# Computed density and volume per atom: crystals with the rock-salt structure

This table holds calculated density and volume per atom of 7 crystals with the rock-salt structure. Method: HSE06, program: the unnamed code. Mean atomic mass is fixed by the formula, so it is not a result of these calculations.

| crystal | mean atomic mass (u) | density (g/cm³) | volume per atom (Å³) |
|---|---|---|---|
| SrTe | 107.61 | 4.74 | 37.7 |
| CdTe | 120.00 | 7.06 | 28.2 |
| PbS | 119.63 | 7.46 | 26.6 |
| LaS | 85.48 | 5.66 | 25.1 |
| NaCl | 29.22 | 2.15 | 22.6 |
| GeSe | 75.80 | 5.67 | 22.2 |
| MgO | 20.15 | 3.61 | 9.3 |

The largest volume per atom belongs to SrTe (37.7 Å³), the smallest to MgO (9.3 Å³). The volume per atom and the mean atomic mass tend to rise together: a larger volume per atom mostly comes with a higher mean atomic mass.

The trend fails for SrTe against CdTe. Volume per atom: 37.7 Å³ and 28.2 Å³. Mean atomic mass: 107.61 u and 120.00 u. So SrTe has the larger volume per atom, yet its mean atomic mass is lower. NaCl and GeSe match in volume per atom (22.6 Å³ against 22.2 Å³) but not in mean atomic mass (29.22 u against 75.80 u).